The following table covers 11 crystals that contain platinum. It shows their calculated maximum atomic spin moments, obtained with WC in FLEUR MaX-R8.1. The crystal structures were relaxed beforehand with PBE, a different method from the one used for these values. One column needs no calculation at all. The mean atomic mass comes straight from the chemical formula.

| crystal | structure | max. spin moment of an atom (μB) | mean atomic mass (u) |
|---|---|---|---|
| NiPt | R-3m | 0.794 | 126.9 |
| MnPt | P4/mmm | 3.805 | 125.0 |
| Fe3CoNi4Pt4 | Pmm2 | 3.069 | 103.5 |
| MnFePt | Fmm2 | 2.442 | 102.0 |
| Fe2CoPt | R3m | 2.813 | 91.4 |
| FeNi9Pt2 | P4/mmm | 2.906 | 81.2 |
| MnFe2Ni7Pt2 | Pmmm | 3.459 | 80.6 |
| MnPtO2 | P4/mmm | 4.348 | 70.5 |
| CrPtO2 | C2/m | 2.454 | 69.8 |
| Mn2Ni9Pt | P4/mmm | 3.264 | 69.4 |
| CoNi2PtB2 | Fmm2 | 0.879 | 65.5 |

The maximum atomic spin moment is largest for MnPtO2 (4.348 μB) and smallest for NiPt (0.794 μB). The mean atomic mass and the maximum atomic spin moment show no clear relation in this table. For the maximum atomic spin moment, a mean of 3.464 μB holds for the 5 crystals that contain manganese, and a mean of 2.152 μB for the others. MnPtO2 has a mean atomic mass of 70.5 u and CrPtO2 one of 69.8 u, so the two are nearly equal in this respect. Their maximum atomic spin moment tells a different story: 4.348 μB for MnPtO2, 2.454 μB for CrPtO2.